The table lists the shear modulus, bulk modulus and formation energy of 13 crystals that contain tantalum, calculated with MACE-MPA-0 in MACE 0.3.16.

| crystal | structure | shear modulus (GPa) | bulk modulus (GPa) | formation energy (eV/atom) |
|---|---|---|---|---|
| Ta2Al5Ru | P4/mmm | 59.1 | 172.7 | -0.237 |
| Ta6AlPt | Pm-3 | 93.2 | 200.4 | -0.305 |
| TaNbAl2O8 | P2 | 85.9 | 193.0 | -2.996 |
| TaC | rock salt | 213.8 | 384.9 | -0.640 |
| TaNb3Al4O16 | Immm | 102.8 | 198.2 | -2.909 |
| TaNb3Ga4O16 | C2 | 67.2 | 177.8 | -2.462 |
| Ta3NbGa4O16 | I-42m | 56.7 | 172.3 | -2.526 |
| Sr2LaTaAs4 | C2/m | 34.5 | 59.0 | -0.966 |
| Na3Ta2NbO9 | P-3m1 | 100.9 | 184.4 | -2.719 |
| Li2TaVGa2S8 | C2/m | 18.6 | 57.2 | -0.882 |
| TaSi4C5 | Imm2 | 102.4 | 183.6 | -0.071 |
| Ta2NbCo2Cu | I4/mmm | 50.5 | 176.2 | -0.046 |
| TaCo8NiMo2 | Pmm2 | 122.9 | 230.9 | -0.088 |

Here the formation energy says little about the shear modulus. The 5 crystals that contain oxygen have a mean formation energy of -2.722 eV/atom, the others one of -0.404 eV/atom. Ta2NbCo2Cu has the highest formation energy, -0.046 eV/atom, and TaNbAl2O8 the lowest, -2.996 eV/atom.